**Crystals of space group Fd-3m compared by band gaps**

For 7 crystals of space group Fd-3m, the table gives the band gaps that PBE calculations in FLEUR yield. The mean atomic mass in the table follows from the formula rather than from the calculations.

```
crystal,mean atomic mass (u),band gap (eV)
Si3N4,20.04,3.3
LiZn,36.16,0.0
Ge3N4,39.13,1.9
MnS2,39.69,0.0
Zr3N4,47.10,0.6
BaSrF4,50.16,6.4
Sn3N4,58.88,0.2
```

When one element moves down its group and the rest stays the same, the band gap decreases each time: Si3N4 3.3 eV, Ge3N4 1.9 eV, Sn3N4 0.2 eV. The mean atomic mass does not follow the band gap in any clear way here.